## Films that contain silicon: band gap, ionisation energy and electron affinity

Using CP2K 2026.2 with PBEsol, the band gap, ionisation energy and electron affinity of 9 films that contain silicon were calculated, and they are listed in the following table.

```
crystal,crystal structure,film,band gap (eV),ionisation energy (eV),electron affinity (eV)
Ca2Si(111),antifluorite,16.6 Å,0.6,2.77,2.1
HfSiO4(010),Cmmm,6.5 Å,2.1,7.61,5.5
SiC(10-10),P6_3mc,"10.7 Å, H-capped",2.7,4.98,2.3
SiGe(100),Pmma,"7.9 Å, H-capped",1.2,4.26,3.0
Al2SiO5(001),Cmcm,9.1 Å,5.1,8.17,3.0
HfSiC2(11-20),P6_3mc,5.0 Å,0.2,3.82,3.6
SiO2(0001),–,"9 Å, O at the surface",3.6,8.34,4.7
ZrSiO4(001),I4_1/a,10.5 Å,4.0,7.57,3.5
Ge2SiN4(010),P2_1/m,6.0 Å,1.4,6.19,4.8
```

The ionisation energy and the band gap tend to rise together: a higher ionisation energy usually goes with a larger band gap. An exception is HfSiO4(010), whose ionisation energy of 7.61 eV is higher than that of SiC(10-10) (4.98 eV), while its band gap, 2.1 eV, is smaller than that of SiC(10-10), 2.7 eV. On average, the ionisation energy is 7.92 eV for the 4 crystals that contain oxygen and 4.40 eV for the rest.